In Quantum ESPRESSO, with PBEsol, the net spin moment per atom and work function were calculated for 17 films with (11-20) faces, and the table reports the results.

```json
[
  {"crystal": "CoAg(11-20)", "crystal structure": "WC type", "film": "8.0 Å", "net moment per atom (μB)": 0.86, "work function (eV)": 4.29},
  {"crystal": "CrSb(11-20)", "crystal structure": "NiAs type", "film": "5.9 Å", "net moment per atom (μB)": 1.51, "work function (eV)": 4.48},
  {"crystal": "NiCu(11-20)", "crystal structure": "WC type", "film": "6.2 Å", "net moment per atom (μB)": 0.21, "work function (eV)": 4.66},
  {"crystal": "TiN(11-20)", "crystal structure": "–", "film": "7 Å, Ti at the surface", "net moment per atom (μB)": 0.10, "work function (eV)": 3.91},
  {"crystal": "TaVN2(11-20)", "crystal structure": "P-6m2", "film": "4.3 Å", "net moment per atom (μB)": 0.26, "work function (eV)": 4.24},
  {"crystal": "MnBi(11-20)", "crystal structure": "NiAs type", "film": "8.4 Å", "net moment per atom (μB)": 1.78, "work function (eV)": 4.20},
  {"crystal": "NbVN2(11-20)", "crystal structure": "P-6m2", "film": "7.1 Å", "net moment per atom (μB)": 0.18, "work function (eV)": 4.02},
  {"crystal": "V2PSe(11-20)", "crystal structure": "–", "film": "7 Å, P at the surface", "net moment per atom (μB)": 0.79, "work function (eV)": 4.91},
  {"crystal": "MnZnO2(11-20)", "crystal structure": "P-6m2", "film": "5.3 Å", "net moment per atom (μB)": 1.22, "work function (eV)": 3.55},
  {"crystal": "CoNiPd(11-20)", "crystal structure": "P3m1", "film": "3.9 Å", "net moment per atom (μB)": 1.05, "work function (eV)": 4.69},
  {"crystal": "V2SeS(11-20)", "crystal structure": "–", "film": "7 Å, S at the surface", "net moment per atom (μB)": 1.05, "work function (eV)": 4.46},
  {"crystal": "CoRh(11-20)", "crystal structure": "R-3m", "film": "6.5 Å", "net moment per atom (μB)": 1.30, "work function (eV)": 4.55},
  {"crystal": "TiV2N3(11-20)", "crystal structure": "–", "film": "8 Å, Ti at the surface", "net moment per atom (μB)": 0.13, "work function (eV)": 3.83},
  {"crystal": "CrSe(11-20)", "crystal structure": "NiAs type", "film": "3.7 Å", "net moment per atom (μB)": 1.41, "work function (eV)": 4.19},
  {"crystal": "Al3Co(11-20)", "crystal structure": "R-3m", "film": "7.0 Å", "net moment per atom (μB)": 0.22, "work function (eV)": 4.22},
  {"crystal": "CoCu(11-20)", "crystal structure": "R-3m", "film": "8.6 Å", "net moment per atom (μB)": 0.85, "work function (eV)": 4.58},
  {"crystal": "SrMn2P2(11-20)", "crystal structure": "P-3m1", "film": "7.5 Å", "net moment per atom (μB)": 0.86, "work function (eV)": 3.36}
]
```

Of all entries, V2PSe(11-20) shows the largest work function and SrMn2P2(11-20) the smallest, with 4.91 eV and 3.36 eV respectively. Across this set, the work function does not follow the net spin moment per atom in any clear way.